# Calculated change in volume per atom and distance to the site's neighbours of point defects in crystals that contain carbon

This table lists 18 point defects in crystals that contain carbon together with their change in volume per atom and distance to the site's neighbours, each computed with LDA as implemented in the unnamed code.

```
crystal,crystal structure,defect,change in volume (%),mean distance to neighbours (Å)
NbSiC2,P6_3mc,"As-doped, cell of 32 atoms",2.8,2.42
Ti6C5N,C2/m,"S-doped, cell of 36 atoms",2.6,2.28
Si7SnC8,F-43m,3.12% As,2.1,2.24
WSiC2,P6_3mc,5.56% Bi,1.5,2.25
TaNb2C3,Immm,"Pb-doped, +2% biaxial strain in the (001) plane, cell of 30 atoms",1.2,2.34
Hf4CN2,I4/mmm,"B-doped, cell of 35 atoms",1.1,2.30
Zr5Si2C3,R-3m,"Al-doped, cell of 30 atoms",0.9,2.88
Si4Ge3C,Cm,"B-doped, cell of 32 atoms",0.7,2.07
Ti5Al2C3,R-3m,"Nb-doped, cell of 40 atoms",0.5,2.19
TaC,rock salt,"Na-doped, cell of 54 atoms",0.2,2.27
Mo2C,Pbcn,12.5% W,0.1,2.09
Nb4P3C,P3m1,16.7% S,-0.1,2.56
Si4Ge2C,Cm,12.5% Ga,-0.2,2.35
Sc4C3,R-3m,8.33% N,-0.8,2.36
ZrHfC,Pmn2_1,"Mo-doped, cell of 24 atoms",-1.7,2.14
SrCaAs4C2,Pmmm,"Na-doped, cell of 32 atoms",-2.0,2.57
Si6SnC,P-42m,"B-doped, cell of 32 atoms",-2.9,1.70
SiGe2C,R3m,"Mn-doped, cell of 28 atoms",-3.0,1.89
```

Values of the distance to the site's neighbours range from 1.70 Å for B-doped Si6SnC to 2.88 Å for Al-doped Zr5Si2C3. The data provide no clear evidence of a correlation between the change in volume per atom and the distance to the site's neighbours.